# Calculation of density and longitudinal speed of sound for crystals of space group Pm-3m

The table lists the density and longitudinal speed of sound of 9 crystals of space group Pm-3m, as calculated with AM05 in SIESTA 5.4.2.

| crystal | density (g/cm³) | longitudinal speed of sound (km/s) |
|---|---|---|
| Y3InN | 6.03 | 5.5 |
| Ta3MoC4 | 13.29 | 7.0 |
| TiO | 4.82 | 7.9 |
| K4H3I | 1.79 | 3.5 |
| K4ICl3 | 2.23 | 3.3 |
| K4HI3 | 2.63 | 2.7 |
| Rb3NaF4 | 3.57 | 3.6 |
| Ba3GeO | 5.42 | 3.8 |
| RbNa3F4 | 2.93 | 4.9 |

Where the longitudinal speed of sound is higher, the density is mostly higher too. One exception is given by TiO, whose longitudinal speed of sound (7.9 km/s) is higher than that of Y3InN (5.5 km/s) while its density (4.82 g/cm³) is lower than that of Y3InN (6.03 g/cm³). K4H3I and K4HI3 also depart from the tendency. Although a higher longitudinal speed of sound is obtained for K4H3I (3.5 km/s, compared with 2.7 km/s for K4HI3), its density of 1.79 g/cm³ is lower than the 2.63 g/cm³ found for K4HI3. The lowest longitudinal speed of sound was calculated for K4HI3 and the highest for TiO, with values of 2.7 km/s and 7.9 km/s respectively.